Sulfur-doped crystals that contain oxygen: distance to the site's neighbours, gap between filled and empty levels and change in volume per atom

The table lists the distance to the site's neighbours, gap between filled and empty levels and change in volume per atom of 16 sulfur-doped crystals that contain oxygen, calculated with r2SCAN in VASP.

| crystal | crystal structure | defect | mean distance to neighbours (Å) | gap between filled and empty levels (eV) | change in volume (%) |
|---|---|---|---|---|---|
| Rb2MoO4 | C2/m | S-doped, cell of 28 atoms | 2.215 | 3.69 | 4.91 |
| CaWO4 | I4_1/a | S-doped, cell of 24 atoms | 2.199 | 3.16 | 5.82 |
| Sr2NbAlO6 | Fm-3m | S-doped, cell of 40 atoms | 2.241 | 2.90 | 3.82 |
| AlInO3 | R32 | S-doped, cell of 40 atoms | 2.277 | 2.68 | 3.53 |
| AlCuO2 | P6_3/mmc | S-doped, cell of 32 atoms | 2.159 | 2.21 | 4.64 |
| CsClO3 | R3m | S-doped, cell of 35 atoms | 1.476 | 2.14 | 0.17 |
| NiO | R-3m | S-doped, cell of 28 atoms | 2.219 | 2.00 | 3.80 |
| SrTiO3 | I4/mcm | S-doped, cell of 40 atoms | 2.294 | 1.96 | 3.31 |
| AlAgO2 | P6_3/mmc | S-doped, cell of 32 atoms | 2.253 | 1.87 | 4.19 |
| Sr2In2O5 | Ima2 | S-doped, cell of 36 atoms | 2.459 | 1.53 | 2.46 |
| Sr3SiO | Pnma | S-doped, cell of 40 atoms | 2.811 | 0.84 | 4.07 |
| PbO2 | rutile | S-doped, cell of 24 atoms | 2.523 | 0.19 | 3.99 |
| YBi2ClO4 | P4/mmm | S-doped, cell of 32 atoms | 3.572 | 0.00 | -0.67 |
| Ba3SnO | Pm-3m | S-doped, cell of 40 atoms | 2.958 | 0.00 | 3.63 |
| Na6BrClO2 | Fm-3m | S-doped, cell of 40 atoms | 3.064 | 0.00 | -0.22 |
| CdHClO | P6_3mc | S-doped, cell of 32 atoms | 2.716 | 0.00 | 0.29 |

In most cases, a crystal with a larger gap between filled and empty levels has a smaller distance to the site's neighbours. S-doped Rb2MoO4 goes against this tendency. Its gap between filled and empty levels is larger than that of S-doped CsClO3 (3.69 eV against 2.14 eV), yet its distance to the site's neighbours, 2.215 Å, is larger than the 1.476 Å of S-doped CsClO3. Compare S-doped AlInO3 and S-doped NiO as well. The gap between filled and empty levels of S-doped AlInO3 (2.68 eV) is larger than that of S-doped NiO (2.00 eV), while the distance to the site's neighbours of S-doped AlInO3 is larger, with 2.277 Å against 2.219 Å. Grouping the crystals helps here: the 4 that contain chlorine have a mean gap between filled and empty levels of 0.54 eV, the rest a mean of 1.92 eV.